Bulk modulus and mean nearest-neighbour distance computed for a set of crystals of space group R3m that contain selenium

Below are the bulk modulus and mean nearest-neighbour distance of 10 crystals of space group R3m that contain selenium. They were calculated with UPET, using PET-MAD-S 1.6.

| crystal | bulk modulus (GPa) | mean nearest-neighbour distance (Å) |
|---|---|---|
| GeSe | 31.11 | 2.6377 |
| NaSbTeSe | 31.53 | 2.9878 |
| NaBiTeSe | 32.27 | 3.0400 |
| NaAsTeSe | 36.60 | 2.8478 |
| MgHgTeSe | 41.74 | 2.7004 |
| Cd5Te2SeS2 | 46.09 | 2.6281 |
| Zn4Te3Se | 49.62 | 2.5719 |
| MgZnSe2 | 52.77 | 2.4857 |
| Zn5SeS4 | 71.93 | 2.3451 |
| CoPtSeO | 173.10 | 2.0632 |

CoPtSeO had the highest bulk modulus in the table (173.10 GPa), and GeSe had the lowest bulk modulus (31.11 GPa). As a tendency, the mean nearest-neighbour distance was smaller for crystals with a higher bulk modulus.

NaBiTeSe and GeSe did not follow this tendency. NaBiTeSe had the higher bulk modulus of the two (32.27 GPa against 31.11 GPa), but its mean nearest-neighbour distance of 3.0400 Å was larger than the 2.6377 Å of GeSe. The 6 crystals that contain tellurium had a mean bulk modulus of 39.64 GPa, the others one of 82.23 GPa.